**Computed elastic constant C33, transverse speed of sound and estimated Vickers hardness across crystals that contain aluminium**

Below are 14 crystals that contain aluminium with their elastic constant C33, transverse speed of sound and estimated Vickers hardness. Each value was computed in MACE 0.3.16 at the MACE-MPA-0 level.

| crystal | structure | C33 (GPa) | transverse speed of sound (km/s) | estimated Vickers hardness (GPa) |
|---|---|---|---|---|
| AlN | wurtzite | 262.6 | 5.8 | 16.2 |
| Al3PN2 | P3m1 | 302.6 | 4.8 | 9.9 |
| AlGa2PN2 | P3m1 | 220.2 | 3.5 | 8.5 |
| AlIn3N4 | P3m1 | 255.2 | 3.1 | 8.9 |
| Al4Sb2AsP | I-4 | 95.5 | 2.9 | 4.9 |
| AlB2Sb2As | P3m1 | 151.1 | 2.8 | 6.1 |
| AlGa2As3 | P3m1 | 132.7 | 2.7 | 5.1 |
| Al2Ga6As7P | P3m1 | 149.7 | 2.7 | 5.1 |
| Al2Ga3Sb3As2 | R3m | 107.1 | 2.4 | 4.0 |
| AlGa3Sb3As | P3m1 | 108.3 | 2.3 | 4.0 |
| AlIn3As3N | P3m1 | 119.2 | 2.2 | 3.9 |
| Al2InSb3 | P3m1 | 88.2 | 2.2 | 3.2 |
| AlGaIn3As5 | R3m | 104.8 | 2.1 | 3.5 |
| AlIn4Sb2As3 | R3m | 87.8 | 2.0 | 3.0 |

In most cases, where the estimated Vickers hardness is higher, the elastic constant C33 is higher. Al4Sb2AsP goes against this. Its estimated Vickers hardness is higher than that of AlIn3As3N (4.9 GPa against 3.9 GPa). Yet its elastic constant C33 is lower (95.5 GPa against 119.2 GPa).

Mean elastic constant C33: 232.0 GPa for the 5 crystals that contain nitrogen, 113.9 GPa for the others. Of all entries, Al3PN2 shows the highest elastic constant C33, 302.6 GPa. At the other end is AlIn4Sb2As3, with 87.8 GPa.